# Worked example with crystals that contain oxygen and their effective hole mass, maximum zone-centre phonon frequency without LO shift and static permittivity

In this example we computed the effective hole mass, maximum zone-centre phonon frequency without LO shift and static permittivity of 9 crystals that contain oxygen. Every calculation used PBE and was run in VASP.

\begin{tabular}{lrrr}
\hline
crystal & hole mass (mₑ) & max. phonon at Γ, no LO shift (cm⁻¹) & static relative permittivity \\
\hline
NaLiTa2O4 (P-3m1) & 0.68 & 651 & 13.02 \\
MgO (rock salt) & 0.85 & 373 & 10.68 \\
SiO2 (Pbcn) & 1.02 & 883 & 11.58 \\
HfTiO4 (Pc) & 1.37 & 758 & 26.58 \\
Ba2SrTi3O9 (P3m1) & 1.40 & 756 & 46.67 \\
Y2HfTiO7 (Cm) & 1.55 & 831 & 11.89 \\
HfSnO4 (P-42\_1m) & 1.77 & 748 & 18.90 \\
CaCO3 (R-3c) & 2.62 & 1399 & 8.51 \\
GeO2 (P4\_12\_12) & 2.95 & 889 & 5.68 \\
\hline
\end{tabular}

As a rule, a higher maximum zone-centre phonon frequency without LO shift went along with a larger effective hole mass in this table. The rule was a tendency, and it had exceptions. The trend breaks for SiO2 and HfSnO4. Although the maximum zone-centre phonon frequency without LO shift of SiO2 is higher (883 cm⁻¹, compared with 748 cm⁻¹ for HfSnO4), the effective hole mass of SiO2 is smaller (1.02 mₑ, compared with 1.77 mₑ). The effective hole mass was largest for GeO2 at 2.95 mₑ and smallest for NaLiTa2O4 at 0.68 mₑ. SiO2 and GeO2 had nearly the same maximum zone-centre phonon frequency without LO shift (883 cm⁻¹ and 889 cm⁻¹), but their effective hole mass differed clearly: 1.02 mₑ against 2.95 mₑ.